### Crystals of three elements: calculated density and effective electron mass

For 9 crystals of three elements, the density and effective electron mass were computed with PBEsol. The program used was the unnamed code. The table summarises the results.

<table>
<tr><th>crystal</th><th>density (g/cm³)</th><th>electron mass (mₑ)</th></tr>
<tr><td>ThCdSe3 (Cmcm)</td><td>7.72</td><td>0.204</td></tr>
<tr><td>Cu2PbO2 (I4_1/amd)</td><td>8.28</td><td>0.345</td></tr>
<tr><td>YCuO2 (R-3m)</td><td>5.09</td><td>0.637</td></tr>
<tr><td>AlInO3 (R32)</td><td>5.96</td><td>0.261</td></tr>
<tr><td>Li2ClF (P4/mmm)</td><td>2.23</td><td>0.538</td></tr>
<tr><td>TlAgSe (Pnma)</td><td>9.26</td><td>0.182</td></tr>
<tr><td>Mg5Zn2O7 (C2/m)</td><td>4.57</td><td>0.307</td></tr>
<tr><td>Ga3In2N5 (I-4m2)</td><td>6.55</td><td>0.068</td></tr>
<tr><td>NaLiS2 (P6_3/mmc)</td><td>2.09</td><td>0.819</td></tr>
</table>

There is a general tendency for the density to be lower where the effective electron mass is larger. The tendency does not hold for every pair. Compare Cu2PbO2 and AlInO3: Cu2PbO2 has the larger effective electron mass (0.345 mₑ against 0.261 mₑ), while its density is higher (8.28 g/cm³ against 5.96 g/cm³). Of the crystals in the table, TlAgSe has the highest density, 9.26 g/cm³, and NaLiS2 has the lowest, 2.09 g/cm³.